**Density, density of states near the Fermi level, Fermi velocity and volume per atom of crystals of space group P4/mmm**

The table below lists the density, density of states near the Fermi level, Fermi velocity and volume per atom of 11 crystals of space group P4/mmm, as calculated with AM05 in Quantum ESPRESSO 7.5.

```
crystal	density (g/cm³)	DOS within 0.2 eV of the Fermi level (states/eV per atom)	mean Fermi velocity (×10⁵ m/s)	volume per atom (Å³)
CdPbSeS	7.371	0.151	6.653	24.253
LiInO	5.707	0.154	7.395	13.360
InAgO	7.724	0.168	7.079	17.104
ZnPbSeS	7.087	0.217	7.178	22.469
HgPbSeS	8.803	0.298	6.080	24.467
InAuO	10.548	0.319	5.657	17.200
ZrNbCN	7.648	0.357	7.907	11.407
HfTiN2	10.098	0.389	7.721	10.458
TiTaN2	10.752	0.440	8.183	9.916
IrRuSi2	11.430	0.646	3.559	12.692
NbVMo2	9.185	0.664	6.843	15.175
```

At the upper end of the density values stands IrRuSi2, with 11.430 g/cm³. At the lower end stands LiInO, with 5.707 g/cm³. The density and the density of states near the Fermi level tend to increase together: where the density is higher, the density of states near the Fermi level is mostly higher too. HgPbSeS and ZrNbCN illustrate that the relation is not strict: HgPbSeS has the higher density of the two (8.803 g/cm³ against 7.648 g/cm³), yet the lower density of states near the Fermi level (0.298 states/eV per atom against 0.357 states/eV per atom). InAuO and NbVMo2 likewise depart from the tendency: InAuO has the higher density (10.548 g/cm³ against 9.185 g/cm³), but its density of states near the Fermi level of 0.319 states/eV per atom is lower than that of NbVMo2, which is 0.664 states/eV per atom. The density increases monotonically through the series ZnPbSeS 7.087 g/cm³, CdPbSeS 7.371 g/cm³, HgPbSeS 8.803 g/cm³, in which one element descends its group.